Calculated mean nearest-neighbour distance and density of states near the Fermi level for crystals of space group R3m

We used the unnamed code with PBEsol to calculate the mean nearest-neighbour distance and density of states near the Fermi level of 7 crystals of space group R3m, and the table summarizes what came out.

```
crystal     mean nearest-neighbour distance (Å)  DOS within 0.2 eV of the Fermi level (states/eV per atom)
Zr2HfTi2N5                               2.1917                                                       0.36
TiWPC                                    2.2137                                                       0.52
In4As2PN                                 2.4337                                                       0.09
Si3GeSn4                                 2.5547                                                       0.21
Ga5Sb4As                                 2.5843                                                       0.04
Li4ZnIn2Co                               2.6389                                                       0.45
Li4InAg2Bi                               2.8070                                                       0.25
```

Within this table, the mean nearest-neighbour distance and the density of states near the Fermi level show no clear relation to each other.